For 9 crystals that contain silicon, I calculated the Debye temperature and elastic constant C13 with MACE-MPA-0 as implemented in MACE 0.3.16. The results are collected in the following table.

```
crystal             elastic Debye temperature (K)  C13 (GPa)
FeNi2Ir3Si3 (P3m1)                            263        157
TaSi7C8 (R3m)                                 769         94
LaGdSi4 (I-4m2)                               334         66
ZrSiS (P4/nmm)                                602         64
CoNi4Si10 (R-3m)                              483        128
Mg3Si2GeN6 (P31m)                             536         71
Si6SnPb (P-42m)                               289         53
TiPdSi (P-62m)                                430        134
Ti3Co3Si2Ge (P-6)                             488        166
```

For these crystals, knowing the elastic constant C13 says little about the Debye temperature. These calculations do not show whether all of these crystals can be made. Some of them exist only on paper.